## How films that contain barium compare in surface energy and mean nearest-neighbour distance

The table below lists the surface energy and mean nearest-neighbour distance of 9 films that contain barium, all calculated with PET-OMat-S in UPET 0.3.1.

```
crystal          crystal structure    film  surface energy (J/m²)  mean nearest-neighbour distance (Å)
BaGeF6(11-20)                 R-3m  11.2 Å                   0.22                               1.9564
BaSeS(010)                      Cc   9.9 Å                   0.48                               2.5591
BaSnF6(11-20)                  R-3   3.8 Å                   0.21                               2.0869
BaSrTiSnO6(100)                I-4   5.7 Å                   0.70                               2.0423
Ba3SbN(11-20)             P6_3/mmc  11.4 Å                   0.34                               2.8819
BaPd2As2(100)               I4/mmm   4.5 Å                   0.48                               2.6251
BaAu2Sn2(100)               P4/nmm   4.8 Å                   0.51                               2.8921
BaPt(11-20)              NiAs type   5.0 Å                   0.37                               2.9450
BaHfTe3(100)                  Pnma   4.0 Å                   0.54                               2.9356
```

The surface energy ranges from 0.21 J/m² for BaSnF6(11-20) up to 0.70 J/m² for BaSrTiSnO6(100). The surface energy and the mean nearest-neighbour distance show no clear relation in this table.